Films that contain silicon: minimum direct gap and ionisation energy

For 6 films that contain silicon I calculated the minimum direct gap and ionisation energy with PBE, using Quantum ESPRESSO. The results are in the table below.

```
crystal          crystal structure                              film  minimum direct gap (eV)  ionisation energy (eV)
Mg2TiSiO6(0001)                  –            9 Å, Si at the surface                     3.44                     7.2
MgSiO3(100)                   C2/m                             5.2 Å                     2.89                     6.4
Al2Ga2SiO8(001)               C2/m                            22.5 Å                     1.75                     6.6
Si4H(111)                        –  13 Å, H-capped, H at the surface                     1.67                     4.8
Si2Sn(100)                    C2/m                   6.2 Å, H-capped                     1.09                     4.8
SnGeSiC(11-20)                 R3m                             3.8 Å                     0.94                     4.9
```

I see a general tendency for a larger minimum direct gap to go with a higher ionisation energy. One case against the trend: for Si4H(111) the minimum direct gap is 1.67 eV and the ionisation energy is 4.8 eV, for SnGeSiC(11-20) the minimum direct gap is 0.94 eV and the ionisation energy is 4.9 eV. The larger minimum direct gap here comes with the lower ionisation energy. The 3 crystals that contain oxygen have a mean minimum direct gap of 2.69 eV. The others average 1.23 eV.